**Calculated formation energy, volume per atom and density of crystals of space group P2_1/m that contain sulfur**

Listed: formation energy, volume per atom and density of 13 crystals of space group P2_1/m that contain sulfur. All values were calculated with PET-OMat-S+D3(BJ) in UPET.

```
crystal   formation energy (eV/atom)  volume per atom (Å³)  density (g/cm³)
W2Se3S                       −0.6541                 19.44             9.06
Hg2SeS                       −0.1586                 25.45             8.36
W2SeS3                       −0.8517                 18.26             8.23
WMoSe3S                      −0.7053                 19.33             7.86
HfSeS                        −1.5218                 23.10             6.94
HgSCl                        −0.4044                 25.21             5.89
Sn2Se3S                      −0.4156                 25.08             5.59
In3BiS6                      −0.6211                 22.86             5.42
SnSeS                        −0.4578                 24.35             5.22
SbAsS2I2                     −0.4493                 27.91             5.10
ZrHfS4                       −1.6895                 21.67             5.08
CdSCl                        −0.8314                 22.31             4.46
ZnSCl                        −0.8400                 18.76             3.92
```

- The volume per atom and the formation energy tend to increase together.
- HfSeS and W2Se3S run against this. HfSeS has the larger volume per atom (23.10 Å³ against 19.44 Å³), but its formation energy, −1.5218 eV/atom, is lower than the −0.6541 eV/atom of W2Se3S.
- A steady rise in the formation energy is found down the group in ZnSCl −0.8400 eV/atom, CdSCl −0.8314 eV/atom, HgSCl −0.4044 eV/atom.